Table of band gap, mean nearest-neighbour distance and density for crystals that contain strontium

The table below lists band gap, mean nearest-neighbour distance and density for 8 crystals that contain strontium, calculated with WC in GPAW. The mean atomic mass is not a calculated result. It follows directly from the formula.

| crystal | structure | mean atomic mass (u) | band gap (eV) | mean nearest-neighbour distance (Å) | density (g/cm³) |
|---|---|---|---|---|---|
| Sr2ZrTiO6 | P4mm | 41.03 | 2.0 | 2.10 | 5.2 |
| SrCu2O2 | I4_1/amd | 49.34 | 1.7 | 1.96 | 5.7 |
| SrAsH | R3m | 54.52 | 0.5 | 1.95 | 4.2 |
| SrCa2SbN | P4/mmm | 60.71 | 0.2 | 2.65 | 4.2 |
| SrZn2As2 | P-3m1 | 73.64 | 0.3 | 2.64 | 5.6 |
| Sr3SnO | Pm-3m | 79.51 | 0.0 | 2.76 | 5.0 |
| SrTe | rock salt | 107.61 | 1.6 | 3.30 | 5.0 |
| Sr2Au2AsP | P-6m2 | 112.51 | 0.0 | 2.79 | 7.9 |

The mean nearest-neighbour distance is largest for SrTe, with 3.30 Å, and smallest for SrAsH, with 1.95 Å. Crystals with a larger mean nearest-neighbour distance tend to have a higher mean atomic mass as well, though not in every case. For Sr2ZrTiO6 and SrAsH the order is different: Sr2ZrTiO6 has the larger mean nearest-neighbour distance (2.10 Å versus 1.95 Å), while its mean atomic mass (41.03 u) is lower than that of SrAsH (54.52 u). Although Sr3SnO and Sr2Au2AsP share nearly the same mean nearest-neighbour distance (2.76 Å, 2.79 Å), they differ clearly in mean atomic mass (79.51 u, 112.51 u).